### A table of electronic permittivity, minimum direct gap and effective electron mass for crystals that contain aluminium

The 6 crystals that contain aluminium in the table were treated with HLE16 in VASP, and their electronic permittivity, minimum direct gap and effective electron mass are given as calculated. Geometries come from a separate, earlier relaxation with r2SCAN.

```
crystal,electronic relative permittivity,minimum direct gap (eV),electron mass (mₑ)
Al6SbAsP4 (C222),7.35,2.15,0.320
AlGaCu2Te2Se2 (C2),7.09,1.37,0.185
YAl2Ga3N6 (P-4m2),5.00,2.62,0.336
Al2Ga3InN6 (P-4m2),4.96,2.21,0.272
ScAl2Ga3N6 (P-4m2),4.96,3.22,0.365
AlIn3O6 (R3),3.73,2.83,0.280
```

The electronic permittivity broadly decreases as the minimum direct gap increases across the table. Compared with AlGaCu2Te2Se2, Al6SbAsP4 has a larger minimum direct gap (2.15 eV against 1.37 eV) but a higher electronic permittivity (7.35 against 7.09), contrary to the trend. At the top of the minimum direct gap scale stands ScAl2Ga3N6 with 3.22 eV, at the bottom AlGaCu2Te2Se2 with 1.37 eV.